### Crystals that contain chlorine: formation energy and effective electron mass

What follows are the calculated formation energy and effective electron mass of 14 crystals that contain chlorine. The method was PBE+D3(BJ), and the program was VASP 6.6.1. No calculation was needed for the mean atomic mass. The chemical formula fixes it.

```
crystal,structure,formation energy (eV/atom),electron mass (mₑ),mean atomic mass (u)
ScAlCl6,R3,-1.93,2.2,35.58
Nb2Br3Cl5,P1,-1.28,2.1,60.28
Nb2Br7Cl,Cm,-1.16,1.7,78.06
Al2Se2BrCl,Pmm2,-1.08,1.2,54.54
TiHgCl2O2,Pmm2,-1.62,0.7,58.56
CaMgCl4,C2/m,-2.24,0.7,34.36
Bi2PICl2,Pmn2_1,-0.59,0.5,107.79
Sb2AsI2Cl,Pmc2_1,-0.41,0.5,101.28
Mg2ZnCdCl8,P-1,-1.58,0.5,42.50
AuBiCl4,Cmmm,-0.66,0.4,91.29
LiAlBr2Cl2,Cm,-1.59,0.4,44.10
Ca3Ga2Cl2O5,I4/mmm,-2.46,0.4,34.21
AlCuCl2F2,P4mm,-1.77,0.3,33.24
LaBiSe2Cl2,P4mm,-1.48,0.2,96.12
```

Knowing the formation energy of a crystal here says little about its effective electron mass. On average, the effective electron mass is 1.4 mₑ for the 4 crystals that contain bromine. For the rest, it is 0.6 mₑ. The effective electron mass spans a range from 0.2 mₑ for LaBiSe2Cl2 to 2.2 mₑ for ScAlCl6.